# Calculated lattice parameter a and Fermi velocity of crystals with the half-Heusler structure

We calculated the lattice parameter a and Fermi velocity of 10 crystals with the half-Heusler structure with vdW-DF-cx, using SIESTA. The values are collected below.

```
crystal   a (Å)  mean Fermi velocity (×10⁵ m/s)
CoNiSi   5.3237                           1.754
CoRuSi   5.4733                           2.257
NiIrSi   5.5182                           3.794
MnAuSb   6.4161                           4.291
NiPdSi   5.5609                           6.929
LiCuBi   6.3161                           7.291
MnPtSb   6.1941                           7.389
MnNiSb   5.8613                           8.026
LiMgAl   6.3741                           9.005
LiMgCd   6.3890                           9.213
```

There is a general tendency for the Fermi velocity to be higher in crystals where the lattice parameter a is larger. Compare MnAuSb and MnNiSb: the lattice parameter a of MnAuSb is larger (6.4161 Å against 5.8613 Å), while its Fermi velocity of 4.291 ×10⁵ m/s is lower than the 8.026 ×10⁵ m/s of MnNiSb. The lattice parameter a is largest for MnAuSb and smallest for CoNiSi, with values of 6.4161 Å and 5.3237 Å.